## Crystals that contain magnesium compared by maximum atomic spin moment, density and band gap

We calculated the maximum atomic spin moment, density and band gap of 7 crystals that contain magnesium with PBEsol, using VASP, and list them in the table. Only the mean atomic mass is not a calculated result. It is obtained from the formula.

| crystal | mean atomic mass (u) | max. spin moment of an atom (μB) | density (g/cm³) | band gap (eV) |
|---|---|---|---|---|
| MgMn6Sn6 (P6/mmm) | 82 | 2.3 | 8.09 | 0.00 |
| MgCo2O3 (P3m1) | 32 | 2.5 | 4.70 | 0.00 |
| Mg2TiMnO6 (P4/mmm) | 25 | 2.6 | 3.94 | 0.00 |
| Mg2Mn3O8 (C2/m) | 26 | 2.8 | 4.36 | 0.71 |
| MgMnCo2Ag2 (P2_1/m) | 69 | 2.7 | 8.23 | 0.00 |
| Mg3MnO4 (Pm-3m) | 24 | 4.2 | 4.11 | 1.11 |
| Mg2ZnNiO4 (Pm) | 30 | 1.5 | 4.22 | 0.00 |

On the whole, the density is higher where the mean atomic mass is higher, although the rule is not strict. Not every pair fits, however. Compared with MgMnCo2Ag2, MgMn6Sn6 has the higher mean atomic mass, 82 u against 69 u, and still its density of 8.09 g/cm³ is lower than the 8.23 g/cm³ of MgMnCo2Ag2. Of the crystals in the table, MgMnCo2Ag2 has the highest density, at 8.23 g/cm³, while Mg2TiMnO6 has the lowest, at 3.94 g/cm³.